In Quantum ESPRESSO 7.5, we ran PBE calculations on 13 point defects in crystals that contain tantalum. The table holds the resulting substitution energy and maximum atomic spin moment.

```
crystal,crystal structure,defect,substitution energy (eV),max. spin moment of an atom (μB)
TaCrO4,Cmmm,"Hf-doped, −3% biaxial strain in the (001) plane, cell of 24 atoms",-1.3,2.207
TiTa2NiO8,Imm2,"Hf-doped, cell of 36 atoms",-0.6,1.545
ScTaPb2O6,Amm2,"Al-doped, cell of 30 atoms",-0.5,0.096
TaCo6Mo,P4/mmm,"Re-doped, cell of 32 atoms",0.1,0.326
TaRu3,Cu3Au type,"Fe-doped, cell of 32 atoms",0.2,2.144
LiTaO3,R3c,"Hf-doped, cell of 40 atoms",1.1,0.090
Ta3Al3N8,R-3m,"C-doped, cell of 28 atoms",3.9,0.398
Ta2Pb2O7,Fd-3m,"N-doped, cell of 44 atoms",4.5,0.423
LaTaO4,Cmc2_1,"N-doped, cell of 24 atoms",5.6,0.566
LaTi2TaO8,I-4m2,"Ga-doped, cell of 36 atoms",5.8,0.085
TaNbO5,Pmn2_1,"P-doped, cell of 28 atoms",6.2,0.460
Ba2ScTaO6,Amm2,"P-doped, cell of 30 atoms",6.3,0.385
Li2TaNbO6,R3,"Pt-doped, cell of 40 atoms",6.8,0.646
```

In this table, the maximum atomic spin moment and the substitution energy show no clear relation. The maximum atomic spin moment ranges from 0.085 μB for Ga-doped LaTi2TaO8 to 2.207 μB for Hf-doped TaCrO4.

The defect energies are for neutral defects, with atoms exchanged with the pure elements.